# Calculated transverse speed of sound, elastic constant C12, density of states near the Fermi level and lattice parameter a of crystals of space group Pm-3m that contain carbon

Here is what I got for 13 crystals of space group Pm-3m that contain carbon. The table lists their transverse speed of sound, elastic constant C12, density of states near the Fermi level and lattice parameter a, all calculated with PBE in VASP.

| crystal | transverse speed of sound (km/s) | C12 (GPa) | DOS within 0.2 eV of the Fermi level (states/eV per atom) | a (Å) |
|---|---|---|---|---|
| ZnNi3C | 2.769 | 116.65 | 0.83 | 3.77 |
| La3AlC | 2.549 | 31.64 | 0.79 | 5.20 |
| Ni3PbC | 1.926 | 118.35 | 0.77 | 3.96 |
| ScRu3C | 3.996 | 122.01 | 0.68 | 4.08 |
| La3PbC | 2.340 | 27.82 | 0.53 | 5.24 |
| Sc3PbC | 3.515 | 40.83 | 0.53 | 4.56 |
| Sc3SnC | 4.153 | 41.44 | 0.51 | 4.53 |
| Y3PbC | 2.955 | 32.73 | 0.47 | 4.92 |
| AlNi3C | 3.387 | 118.30 | 0.43 | 3.77 |
| Ta3MoC4 | 4.077 | 127.47 | 0.41 | 4.45 |
| Ti4CN3 | 6.241 | 111.41 | 0.37 | 4.27 |
| Hf4CN3 | 3.604 | 112.19 | 0.26 | 4.56 |
| Sc3AlC | 5.157 | 40.77 | 0.20 | 4.51 |

I see a tendency for a higher elastic constant C12 to come with a smaller lattice parameter a, with a few entries that don't follow it. It doesn't hold for every pair. For Ta3MoC4 I get an elastic constant C12 of 127.47 GPa and a lattice parameter a of 4.45 Å, for ZnNi3C an elastic constant C12 of 116.65 GPa and a lattice parameter a of 3.77 Å, so Ta3MoC4 has the higher elastic constant C12 but its lattice parameter a is larger. Averaged over the 3 crystals that contain nickel, the elastic constant C12 is 117.77 GPa. For the rest it is 68.83 GPa. I get the highest elastic constant C12 for Ta3MoC4, 127.47 GPa, and the lowest elastic constant C12 for La3PbC, 27.82 GPa. In the series Sc3PbC 40.83 GPa, Y3PbC 32.73 GPa, La3PbC 27.82 GPa, where only one element changes down a group, the elastic constant C12 decreases each time.